Young's modulus, density, Debye temperature and Poisson's ratio for a set of crystals of two elements

The table lists the Young's modulus, density, Debye temperature and Poisson's ratio of 17 crystals of two elements, calculated with EAM in LAMMPS 22 Jul 2025.

```
crystal              Young's modulus (GPa)  density (g/cm³)  elastic Debye temperature (K)  Poisson's ratio
ZrCo2 (cubic Laves)                    170              8.3                          384.7           0.3258
Fe3Ni5 (Pm)                            158              8.6                          393.8           0.3245
CoCu (I4_1/amd)                        162              8.9                          389.2           0.3133
TaPd8 (I4/mmm)                          93             12.6                          221.0           0.4085
NiPd (Pmmn)                            120             10.4                          291.3           0.3731
AlMo3 (Immm)                           203              8.1                          409.0           0.2985
Co9Ag (Amm2)                           151              9.0                          366.9           0.3555
Cu5Ag3 (I4/mmm)                        131              9.5                          314.2           0.3469
CuPt7 (Fm-3m)                          203             20.5                          261.6           0.3789
FePd3 (Cu3Au type)                     160             11.1                          319.6           0.3644
NiAg3 (Pmm2)                            97             10.0                          251.9           0.3572
TaCu2 (P6/mmm)                         140             12.4                          286.9           0.3305
CoCu (P4/mmm)                          163              8.9                          389.9           0.3153
CoCu (WC type)                         160              8.9                          387.3           0.3110
Cu3Pt (Cu3Au type)                     140             13.6                          287.2           0.3566
Al3Pb (Cu3Au type)                      21              5.6                          139.5           0.4371
FeMo7 (Im-3m)                          299              9.9                          458.3           0.2869
```

Among these crystals, Al3Pb has the highest Poisson's ratio (0.4371) and FeMo7 the lowest Poisson's ratio (0.2869). Poisson's ratio and Debye temperature are negatively correlated in this set: crystals whose Poisson's ratio is higher mostly have a lower Debye temperature. FePd3 and TaCu2 run counter to this tendency. With 0.3644, FePd3 has a higher Poisson's ratio than TaCu2 with 0.3305, but a higher Debye temperature: 319.6 K compared with 286.9 K.